Here are 10 crystals that contain iron together with their degree of spin polarisation near the Fermi level, net spin moment per atom and density. These values are calculated, not measured: the method is PBEsol, and the program is VASP 6.6.1.

| crystal | degree of spin polarisation (%) | net moment per atom (μB) | density (g/cm³) |
|---|---|---|---|
| MnFePd3Pt3 (P2/m) | 2.34 | 1.08 | 14.78 |
| CaZrFe4 (F-43m) | 12.70 | 0.90 | 6.93 |
| CdFe4P4S (I4/mmm) | 15.93 | 0.33 | 4.77 |
| Fe2Co2NiPt (Amm2) | 51.22 | 1.59 | 11.55 |
| FeCo7 (P-6m2) | 59.57 | 1.66 | 9.32 |
| Fe3Pd (R-3m) | 61.20 | 2.08 | 9.14 |
| FeNiPdPt (P2/m) | 62.76 | 1.08 | 13.15 |
| Fe2Ni3 (C2/m) | 63.83 | 1.40 | 8.92 |
| Fe2Ni5 (C2/m) | 67.95 | 1.17 | 9.07 |
| Fe2Ni3Au3 (Pmmm) | 74.61 | 0.99 | 13.73 |

The highest density in the table belongs to MnFePd3Pt3 (14.78 g/cm³). The lowest belongs to CdFe4P4S (4.77 g/cm³). If we sort the crystals by density, the net spin moment per atom values come out in no recognisable order.

The density alone does not settle the net spin moment per atom. For Fe3Pd and Fe2Ni5, the density is 9.14 g/cm³ and 9.07 g/cm³, nearly equal, but the net spin moment per atom is 2.08 μB and 1.17 μB. The 3 crystals that contain platinum have a mean density of 13.16 g/cm³. For the others, the mean is 8.84 g/cm³.